## Maximum atomic spin moments in crystals that contain chromium, calculated values

Calculated data: maximum atomic spin moments of 10 crystals that contain chromium. Method: PBEsol+U. Program: VASP. Structures were relaxed with PBEsol before these calculations. The mean atomic mass is given for reference. It follows directly from the formula.

| crystal | structure | max. spin moment of an atom (μB) | mean atomic mass (u) |
|---|---|---|---|
| Cr2FeCoO6 | R3 | 4.314 | 31 |
| ScCrFeCoO6 | R3 | 4.294 | 31 |
| MnCrN2F2 | Cmm2 | 3.955 | 29 |
| NaCrSe2 | R-3m | 3.375 | 58 |
| CrCuS2 | R3m | 3.114 | 45 |
| CrAuO2 | C2/m | 2.934 | 70 |
| Cr2O3 | R-3c | 2.927 | 30 |
| CrAgO2 | C2/m | 2.919 | 48 |
| CrO2 | P4_2/mnm | 2.337 | 28 |
| Sr2CrO4 | I4/mmm | 2.069 | 42 |

The largest maximum atomic spin moment is that of Cr2FeCoO6, at 4.314 μB. The smallest maximum atomic spin moment is that of Sr2CrO4, at 2.069 μB. Sorting by mean atomic mass does not put the maximum atomic spin moment in any clear order.